### Calculated band gap, electron affinity and ionisation energy for single layers

The table lists band gap, electron affinity and ionisation energy for 13 single layers. I calculated every value with HSE06@PBE, running GPAW. These calculations start from structures that had already been relaxed with LDA.

```
crystal,band gap (eV),electron affinity (eV),ionisation energy (eV)
Sn8Te3Se4S,0.8,3.18,3.96
Sn2SeS,1.2,3.03,4.26
PbS,2.1,2.50,4.60
BiSb3Te6,1.1,3.97,5.06
Sb2Se3,1.3,4.07,5.37
PbO,3.4,2.18,5.54
WMoSeS3,2.4,3.43,5.80
PtSnSe4,1.5,4.38,5.88
WS2,2.6,3.32,5.88
MoS2,2.4,3.65,6.04
GaN,3.7,2.48,6.19
Mg4I5Br3,4.7,2.19,6.92
ZnCd3Br8,4.7,3.10,7.79
```

ZnCd3Br8 has the highest ionisation energy in the table, at 7.79 eV, and Sn8Te3Se4S the lowest, at 3.96 eV. On the whole, the band gap rises with the ionisation energy in this table. PtSnSe4 and PbO go the other way. The ionisation energy is 5.88 eV for PtSnSe4 and 5.54 eV for PbO, so higher for PtSnSe4, but the band gap of PtSnSe4 is smaller, 1.5 eV against 3.4 eV. Likewise, Sb2Se3 has a higher ionisation energy than PbS, 5.37 eV against 4.60 eV, but a smaller band gap, 1.3 eV against 2.1 eV. On average, the ionisation energy is 4.70 eV for the 3 crystals that contain tin and 5.92 eV for the others.